The table below lists the Young's modulus, Poisson's ratio and elastic constant C44 of 17 crystals that contain niobium, all calculated with PET-OMAD-S in UPET 0.3.1.

| crystal | structure | Young's modulus (GPa) | Poisson's ratio | C44 (GPa) |
|---|---|---|---|---|
| Ta2NbN3 | P-6m2 | 485.38 | 0.238 | 185 |
| Li2NbSbO6 | R-3 | 213.37 | 0.247 | 92 |
| Nb2Si4Ge3C3 | P3m1 | 102.07 | 0.351 | 31 |
| NbRhSi | half-Heusler | 218.37 | 0.302 | 94 |
| NbP | NiAs type | 261.83 | 0.256 | 196 |
| NbMo2CN2 | P-6m2 | 481.24 | 0.255 | 196 |
| NbC | zinc blende | 152.47 | 0.378 | 70 |
| TiNb4AlC2 | P-6m2 | 201.77 | 0.287 | 62 |
| LiNbO3 | R-3 | 96.47 | 0.309 | 21 |
| NbCu | P4/mmm | 144.88 | 0.353 | 96 |
| NbWSi2C4 | P3m1 | 107.62 | 0.416 | 4 |
| Nb2VCN2 | I4mm | 387.61 | 0.273 | 117 |
| Nb5Sn3 | I4/mcm | 206.13 | 0.281 | 72 |
| Hf3Ta2Nb2N7 | R3m | 359.57 | 0.283 | 207 |
| ZrNb3Al2C2 | P3m1 | 246.61 | 0.224 | 117 |
| NbVCO | R3m | 200.75 | 0.351 | 56 |
| NbRh | P4/mmm | 203.14 | 0.345 | 96 |

Crystals with a higher Young's modulus tend to have a higher elastic constant C44 as well, although the trend is not strict. Not every pair follows this pattern. Compare Nb5Sn3 and NbCu: Nb5Sn3 has the higher Young's modulus, 206.13 GPa to 144.88 GPa, and still its elastic constant C44, 72 GPa, is lower than the 96 GPa of NbCu.

It helps to split the table in two. Of the crystals, 4 contain nitrogen, and their mean elastic constant C44 is 176 GPa, whereas the other crystals have a mean of 77 GPa. The elastic constant C44 is highest for Hf3Ta2Nb2N7 (207 GPa) and lowest for NbWSi2C4 (4 GPa).